The table below holds elastic constant C12, shear modulus and maximum zone-centre phonon frequency without LO shift for 12 crystals of two elements. All values were calculated with PBE using VASP 6.6.1.

```
crystal              C12 (GPa)  shear modulus (GPa)  max. phonon at Γ, no LO shift (cm⁻¹)
Si5Ge (P3m1)             44.57                 60.7                                493.31
BeTe (zinc blende)       36.62                 40.3                                455.11
AlCl3 (R-3c)              6.19                 31.1                                350.59
Ir2P (antifluorite)     125.64                 94.6                                315.61
Co2Cu (CdI2 type)       125.33                 81.9                                281.50
VZn3 (Cu3Au type)        87.32                 65.5                                258.39
FePd (P4/mmm)            66.97                 76.0                                233.96
Mg3Sn (Cu3Au type)       25.70                 23.1                                232.44
Cu5W (P6_322)           150.26                 46.2                                226.92
GaSb (wurtzite)          28.79                 28.2                                213.22
GeSe (R3m)               23.98                 24.3                                154.53
LiBr (rock salt)         17.43                 16.2                                141.85
```

Ir2P has the highest shear modulus in the table, 94.6 GPa. LiBr has the lowest, 16.2 GPa. Crystals with a higher shear modulus mostly have a higher elastic constant C12 as well. Counterexample: shear modulus of AlCl3 is higher than that of Mg3Sn (31.1 GPa, 23.1 GPa), yet the elastic constant C12 of AlCl3 is lower (6.19 GPa, 25.70 GPa).